# The band gap, lattice parameter c and mean nearest-neighbour distance of crystals of space group P6_3/mcm

Here we collect 10 crystals of space group P6_3/mcm and list their band gap, lattice parameter c and mean nearest-neighbour distance. All values were calculated with rev-vdW-DF2, using VASP.

```
crystal  band gap (eV)   c (Å)  mean nearest-neighbour distance (Å)
AlB2N3            2.99  6.9036                                 1.52
InB2N3            2.32  7.0456                                 1.57
CoCl3             0.85  5.6066                                 2.24
ScB2N3            0.76  7.7708                                 1.55
CoBr3             0.71  5.9106                                 2.39
Ga2InN3           0.67  7.1932                                 1.89
B2SbN3            0.38  6.1728                                 1.57
FeI3              0.00  6.2324                                 2.61
FeCl3             0.00  5.5414                                 2.25
HfCl3             0.00  5.9469                                 2.52
```

As a rule, the crystals with a larger mean nearest-neighbour distance have a smaller band gap, though the rule is not strict. The tendency does not hold everywhere. Take CoCl3 and B2SbN3: CoCl3 has the larger mean nearest-neighbour distance, 2.24 Å against 1.57 Å, but its band gap of 0.85 eV is larger than the 0.38 eV of B2SbN3. The mean band gap is 1.61 eV for the 4 crystals that contain boron and 0.37 eV for all the others. Take InB2N3 and ScB2N3. Their mean nearest-neighbour distances are close, 1.57 Å and 1.55 Å, while their band gaps are clearly apart, 2.32 eV and 0.76 eV.